In the table that follows, 12 crystals of space group P2/m are listed together with their Debye temperature, Poisson's ratio, minimum optical phonon frequency and maximum zone-centre phonon frequency without LO shift, as calculated with PET-OMAD-S in UPET.

| crystal | elastic Debye temperature (K) | Poisson's ratio | min. optical phonon at Γ (cm⁻¹) | max. phonon at Γ, no LO shift (cm⁻¹) |
|---|---|---|---|---|
| Ta5Nb | 168.86 | 0.427 | 58.01 | 166.49 |
| Ag3AuSn4 | 164.51 | 0.385 | 25.56 | 190.04 |
| TaW6Mo | 322.57 | 0.329 | 79.02 | 224.91 |
| TaWMo2 | 329.15 | 0.341 | 135.07 | 237.62 |
| NbMo3 | 377.78 | 0.346 | 174.90 | 255.33 |
| TiMo7 | 392.22 | 0.344 | 113.19 | 274.84 |
| Al6Cu2Ir | 410.66 | 0.293 | 75.51 | 393.93 |
| Si5Sn | 420.48 | 0.270 | 51.20 | 485.95 |
| ZrHf2TiN4 | 557.18 | 0.244 | 121.95 | 594.84 |
| Y2AlInN4 | 526.83 | 0.297 | -47.68 | 621.57 |
| TaNbN2 | 498.46 | 0.316 | -210.96 | 630.62 |
| PtSnO4 | 455.06 | 0.316 | 149.55 | 740.20 |

Among the crystals listed, Ta5Nb has the highest Poisson's ratio, at 0.427, whereas the lowest Poisson's ratio, 0.244, belongs to ZrHf2TiN4. The Debye temperature and the Poisson's ratio are broadly related in the opposite sense, a higher Debye temperature usually going with a lower Poisson's ratio. The tendency does not hold for TaNbN2 and Al6Cu2Ir. Here TaNbN2 has the higher Debye temperature (498.46 K, against 410.66 K for Al6Cu2Ir), but its Poisson's ratio, 0.316, is higher than the 0.293 found for Al6Cu2Ir. By the convention adopted for the table, imaginary phonon frequencies are reported as negative numbers. A structure for which such a frequency is found is not stable in the form in which it was computed.